Listed below are the calculated maximum atomic spin moment and gap between filled and empty levels of 9 point defects in crystals that contain oxygen. The calculations were done with GAM in VASP. We did not relax the structures again. They had already been relaxed with HSE06.

```
crystal  crystal structure                                    defect  max. spin moment of an atom (μB)  gap between filled and empty levels (eV)
BaTiO3                 R3m                Ge-doped, cell of 35 atoms                              0.68                                      0.78
Al2O3                 C2/m                As-doped, cell of 60 atoms                              0.31                                      0.46
NbAlO4                C2/m                 P-doped, cell of 48 atoms                              0.36                                      0.97
ZrSiO4              I4_1/a                Sb-doped, cell of 48 atoms                              0.27                                      0.18
TiBi2O5             Cmc2_1                 P-doped, cell of 32 atoms                              0.37                                      0.66
Y2O3                  Ia-3  far pair of Au dopants, cell of 40 atoms                              0.78                                      0.37
SrAl4O7               C2/c                Pb-doped, cell of 48 atoms                              0.24                                      0.50
ZnGa2O4             spinel                Se-doped, cell of 28 atoms                              0.43                                      0.64
Ca2PtO4               Pbam                 F-doped, cell of 28 atoms                              0.57                                      0.42
```

The gap between filled and empty levels is largest for P-doped NbAlO4 (0.97 eV) and smallest for Sb-doped ZrSiO4 (0.18 eV). In this table, the gap between filled and empty levels and the maximum atomic spin moment show no clear relation to each other.